### Mean nearest-neighbour distance, band gap and effective electron mass of crystals that contain lead

Listed below are mean nearest-neighbour distance, band gap and effective electron mass for 8 crystals that contain lead. None of the values is measured, since all come from PBEsol calculations in VASP 6.6.1.

| crystal | structure | mean nearest-neighbour distance (Å) | band gap (eV) | electron mass (mₑ) |
|---|---|---|---|---|
| Ge3PbO8 | Immm | 1.92 | 0.40 | 0.15 |
| SnPbO3 | P4mm | 2.14 | 1.20 | 0.27 |
| Ba2TiPbO6 | Pmm2 | 2.14 | 0.40 | 0.30 |
| Cd2PbTe2Se | Imm2 | 2.78 | 0.92 | 0.32 |
| BaSrTiPbO6 | F-43m | 2.16 | 1.70 | 0.37 |
| CaHf2PbO6 | P4mm | 2.11 | 2.96 | 0.49 |
| Cd4Pb4SeS7 | Cm | 2.62 | 1.28 | 0.70 |
| HfTiPb2O6 | R3m | 2.06 | 2.51 | 1.14 |

In most cases, a larger band gap goes with a larger effective electron mass. SnPbO3 runs against this tendency when compared with Ba2TiPbO6. Its band gap is larger, with 1.20 eV as opposed to 0.40 eV. Its effective electron mass, however, is smaller, with 0.27 mₑ as opposed to 0.30 mₑ. The band gaps reported here come from PBEsol. They are usually smaller than measured values.